For each of 6 manganese-doped crystals that contain boron, we calculated the distance to the site's neighbours, substitution energy and change in volume per atom with SevenNet-0, using SevenNet 0.13.0, and the results are collected in the table below.

```
crystal   crystal structure                      defect  mean distance to neighbours (Å)  substitution energy (eV)  change in volume (%)
FeCo3B2                Fmm2  Mn-doped, cell of 36 atoms                             2.50                     −0.12                 1.017
LuNi2B2C             I4/mmm  Mn-doped, cell of 30 atoms                             2.07                      0.27                 0.240
VB2                  P6/mmm  Mn-doped, cell of 24 atoms                             2.25                      1.26                −0.713
TiB2                 P6/mmm  Mn-doped, cell of 54 atoms                             2.33                      2.23                −0.914
ThReB4                 Cmmm  Mn-doped, cell of 24 atoms                             2.40                     −0.20                −1.445
RuB2                   Pmmn  Mn-doped, cell of 24 atoms                             2.17                      0.36                −1.511
```

The change in volume per atom and the distance to the site's neighbours seem to vary independently in this set of crystals, with no clear pattern linking them. The change in volume per atom ranges from −1.511 % for Mn-doped RuB2 up to 1.017 % for Mn-doped FeCo3B2.

All defects considered here are neutral, and their energies refer to atoms exchanged with the pure elements.